# Results for films with (11-20) faces: band gap and surface energy

The following values are calculated, not measured: band gap and surface energy for 11 films with (11-20) faces, obtained with LDA in CP2K 2026.2.

| crystal | crystal structure | film | band gap (eV) | surface energy (J/m²) |
|---|---|---|---|---|
| MoC(11-20) | WC type | 7.3 Å | 0.0 | 4.024 |
| SiGe2Pb(11-20) | P3m1 | 6.3 Å | 0.0 | 0.902 |
| NiCuSb2(11-20) | P-3m1 | 14.2 Å | 0.0 | 1.048 |
| SiGePbC(11-20) | P3m1 | 3.8 Å | 0.8 | 0.897 |
| GaInSbP(11-20) | P3m1 | 8.4 Å | 0.9 | 0.329 |
| AlBSb2(11-20) | R3m | 4.0 Å | 1.1 | 0.571 |
| CuCl(11-20) | wurtzite | 7.4 Å | 1.4 | 0.181 |
| AlGaSbP(11-20) | R3m | 4.1 Å | 1.7 | 0.574 |
| Cd2HgTe2Se(11-20) | P3m1 | 4.5 Å | 1.8 | 0.274 |
| CsICl2(11-20) | R-3m | 12.0 Å | 1.9 | 0.161 |
| Al2PN(11-20) | P3m1 | 3.5 Å | 2.6 | 0.580 |

- On the whole, the band gap runs against the surface energy: where the surface energy is higher, the band gap is usually smaller.
- An exception is Al2PN(11-20): its surface energy (0.580 J/m²) is higher than that of CuCl(11-20) (0.181 J/m²), yet its band gap (2.6 eV) is larger than that of CuCl(11-20) (1.4 eV).
- The same departure from the tendency appears for AlGaSbP(11-20) and GaInSbP(11-20). Although AlGaSbP(11-20) has the higher surface energy of the two (0.574 J/m² versus 0.329 J/m²), its band gap is larger: 1.7 eV against 0.9 eV.
- The surface energy ranges from 0.161 J/m² for CsICl2(11-20) to 4.024 J/m² for MoC(11-20).